### A comparison of density and formation energy across crystals of space group P3m1

Here we consider 14 crystals of space group P3m1 and report their density and formation energy, which were calculated at the r2SCAN level with VASP. The mean atomic mass listed in the table follows from the formula alone and was not computed.

| crystal | density (g/cm³) | mean atomic mass (u) | formation energy (eV/atom) |
|---|---|---|---|
| Si11C | 2.40 | 27 | 0.1772 |
| TaNbAs2 | 9.41 | 106 | 0.1679 |
| In3Sb2N | 5.92 | 100 | 0.1477 |
| CuAgSnBi | 9.24 | 125 | 0.0928 |
| In2PN | 5.59 | 69 | -0.0557 |
| Au3PdSn | 13.79 | 163 | -0.1093 |
| GaIn5Sb6 | 5.56 | 115 | -0.2171 |
| Ga5InSb6 | 5.53 | 99 | -0.2179 |
| NaCu4Se3S | 5.38 | 61 | -0.3974 |
| Al4SbAs2P | 3.58 | 51 | -0.5098 |
| Zr3Hf3C4 | 9.20 | 86 | -0.8920 |
| Li4Se3S | 3.32 | 37 | -1.0416 |
| ZrTi3Nb2N6 | 6.74 | 42 | -1.6854 |
| LiYSO | 3.38 | 36 | -2.5599 |

At one end of the range stands Au3PdSn, with a density of 13.79 g/cm³, and at the other Si11C, with 2.40 g/cm³. On the whole, the density is higher where the mean atomic mass is higher, although the trend is not strict. An example of an exception is provided by GaIn5Sb6 and Zr3Hf3C4. The mean atomic mass is higher for GaIn5Sb6 (115 u) than for Zr3Hf3C4 (86 u), but the density is lower for GaIn5Sb6, at 5.56 g/cm³ against 9.20 g/cm³. Density is the mean atomic mass divided by the volume per atom, so heavier atoms can be offset by a larger volume. This is what happens for GaIn5Sb6, whose volume per atom is 34.22 Å³, compared with 15.47 Å³ for Zr3Hf3C4, making GaIn5Sb6 the less dense crystal.